Using HSE06 in the unnamed code, the density of states near the Fermi level, change in volume per atom, distance to the site's neighbours and substitution energy were calculated for 6 point defects in crystals that contain carbon, and these values make up the table below.

```
crystal   crystal structure                      defect  DOS within 0.4 eV of the Fermi level (states/eV per atom)  change in volume (%)  mean distance to neighbours (Å)  substitution energy (eV)
Ta2Nb4C3                 Cm   W-doped, cell of 27 atoms                                                      0.248                  −0.8                             2.14                      0.81
Nb2C              CdI2 type   O-doped, cell of 27 atoms                                                      0.311                  −0.2                             2.21                     −1.64
V2GaC              P6_3/mmc  Al-doped, cell of 32 atoms                                                      0.406                   0.0                             2.80                      0.01
TaSi4C5                P3m1  Sb-doped, cell of 40 atoms                                                      0.136                   0.4                             2.13                      3.32
Ta2GaC             P6_3/mmc  Sn-doped, cell of 32 atoms                                                      0.297                   1.2                             2.99                      0.83
Zr2Al4C5               R-3m   B-doped, cell of 33 atoms                                                      0.165                   1.4                             2.08                      2.65
```

Of all the crystals in the table, Al-doped V2GaC has the highest density of states near the Fermi level at 0.406 states/eV per atom, while Sb-doped TaSi4C5 has the lowest density of states near the Fermi level at 0.136 states/eV per atom. There is a tendency in the table for a higher density of states near the Fermi level to go together with a lower substitution energy, even if not every crystal fits it. When Al-doped V2GaC and O-doped Nb2C are compared, the tendency is reversed: Al-doped V2GaC has the higher density of states near the Fermi level, 0.406 states/eV per atom against 0.311 states/eV per atom, yet its substitution energy is higher, 0.01 eV against −1.64 eV. All defects considered here are neutral, and their energies refer to atoms exchanged with the pure elements.